### Calculated band gaps: crystals that contain bismuth

Calculations with PBEsol in Quantum ESPRESSO 7.5 gave band gaps for 8 crystals that contain bismuth. The table collects the results. The structures used here come from an earlier relaxation with PBE. The mean atomic mass is not a calculated result. It follows from the formula.

```
crystal            mean atomic mass (u)  band gap (eV)
Cd2Bi (P6_3/mmc)                 144.60            0.0
TaPb2BiO6 (Fm-3m)                 90.03            0.7
TaBi3O7 (P-1)                     83.63            2.4
Bi3SbO7 (P-1)                     78.24            2.1
Ti4Al2BiSb (Pmmm)                 72.02            0.0
FeRuBi2O6 (R3)                    67.09            0.0
BiF3 (Pnma)                       66.49            4.5
Sc2BiN3 (Immm)                    56.82            0.5
```

Sorting the table by the band gap does not bring the mean atomic masses into any clear order.